Calculated maximum zone-centre phonon frequency without LO shift and volume per atom of crystals of space group Pm that contain nitrogen

The table lists the maximum zone-centre phonon frequency without LO shift and volume per atom of 6 crystals of space group Pm that contain nitrogen, calculated with PBEsol in VASP 6.6.1.

| crystal | max. phonon at Γ, no LO shift (cm⁻¹) | volume per atom (Å³) |
|---|---|---|
| Al3InN4 | 769.8 | 11.6 |
| GaIn3N4 | 609.9 | 14.4 |
| Y2AlBN4 | 1069.5 | 11.1 |
| YAl2GaN4 | 731.2 | 12.4 |
| Si3Ge2SnN8 | 989.1 | 11.9 |
| YAlGa2N4 | 772.2 | 12.6 |

- The volume per atom tends to fall as the maximum zone-centre phonon frequency without LO shift rises across the table.
- Si3Ge2SnN8 and Al3InN4 are one exception. Si3Ge2SnN8 has the higher maximum zone-centre phonon frequency without LO shift of the two, 989.1 cm⁻¹ compared with 769.8 cm⁻¹, while its volume per atom, 11.9 Å³, is larger than that of Al3InN4, 11.6 Å³.
- Of the crystals listed, GaIn3N4 has the largest volume per atom (14.4 Å³) and Y2AlBN4 the smallest (11.1 Å³).